Computed density and volume per atom of crystals of space group I4/mmm that contain boron

In the following table you will find 6 crystals of space group I4/mmm that contain boron together with their density and volume per atom. All of these numbers were calculated with PBEsol in the unnamed code.

\begin{tabular}{lrr}
\hline
crystal & density (g/cm³) & volume per atom (Å³) \\
\hline
LaCo2B2 & 7.21 & 12.82 \\
YNi2B2C & 6.29 & 10.55 \\
LuNi2B2C & 8.80 & 10.25 \\
MgB2 & 2.57 & 9.88 \\
TiB3 & 4.07 & 8.19 \\
B & 3.08 & 5.82 \\
\hline
\end{tabular}

On the whole, the volume per atom is larger where the density is higher, though not in every case. LuNi2B2C and LaCo2B2 go against this: with 8.80 g/cm³ against 7.21 g/cm³, LuNi2B2C has the higher density, while its volume per atom (10.25 Å³) is smaller than that of LaCo2B2 (12.82 Å³). To get a density in g/cm³, I take the mean atomic mass in u, divide it by the volume per atom in Å³, and multiply by 1.6605. I find the highest density for LuNi2B2C, 8.80 g/cm³, and the lowest for MgB2, 2.57 g/cm³.